### Calculated distance to the site's neighbours, change in volume per atom and maximum gap near the Fermi level of point defects in crystals that contain oxygen

Below are 10 point defects in crystals that contain oxygen. The distance to the site's neighbours, change in volume per atom and maximum gap near the Fermi level in the table come from PBEsol calculations run in the unnamed code.

```
crystal	crystal structure	defect	mean distance to neighbours (Å)	change in volume (%)	max. gap near the Fermi level (eV)
MgZnO2	P4/mmm	La-doped, cell of 32 atoms	2.34	7.83	1.247
ZrSiO4	C2	25% Ga	1.84	5.58	3.232
ZrO2	Pca2_1	25% Cd	2.31	4.16	3.589
GaInO3	P6_3/mmc	25% Pb	2.31	3.13	0.372
SiO2	I-42d	Zn-doped, cell of 24 atoms	1.87	2.67	5.056
SrSiO3	cubic perovskite	Lu-doped, cell of 40 atoms	2.52	1.45	2.910
In2SiGeO7	Cm	Sn-doped, cell of 44 atoms	1.95	1.44	2.319
TaNbO5	Pm	Cl-doped, cell of 28 atoms	2.42	0.81	1.952
HfGeO4	P6_3mc	H-doped, cell of 36 atoms	1.94	0.67	3.142
AlPO4	I-4	20% Si, −1.5% biaxial strain in the (001) plane	1.64	-0.33	5.544
```

The maximum gap near the Fermi level and the distance to the site's neighbours tend to move in opposite directions in this table. Lu-doped SrSiO3 has a larger maximum gap near the Fermi level than GaInO3 with 25% Pb (2.910 eV vs. 0.372 eV), yet the distance to the site's neighbours of Lu-doped SrSiO3 is larger: 2.52 Å vs. 2.31 Å. Of all entries, AlPO4 with 20% Si has the largest maximum gap near the Fermi level (5.544 eV), while the maximum gap near the Fermi level of GaInO3 with 25% Pb is smallest (0.372 eV).